Films that contain boron: surface energy and net spin moment per atom

The following 7 films that contain boron are listed with their surface energy and net spin moment per atom, as calculated with PBE in the program VASP 6.6.1.

```
crystal,crystal structure,film,surface energy (J/m²),net moment per atom (μB)
Fe4B3(001),C2/c,3.7 Å,3.3,1.0
FeCoNi2B2(110),Fmm2,5.4 Å,2.4,0.7
MnFeB8(110),P2/m,5.0 Å,1.8,0.1
FeNiB2(010),Amm2,8.8 Å,2.9,0.3
MnB2(11-20),P6/mmm,4.5 Å,2.5,0.7
FeNi3B2(110),Fmm2,3.6 Å,2.2,0.5
CeB6(111),Pm-3m,4.8 Å,1.6,0.1
```

There is a tendency for a higher surface energy to go with a larger net spin moment per atom. The trend does not hold everywhere. Compared with FeCoNi2B2(110), FeNiB2(010) has a higher surface energy (2.9 J/m² against 2.4 J/m²), but its net spin moment per atom is smaller (0.3 μB against 0.7 μB).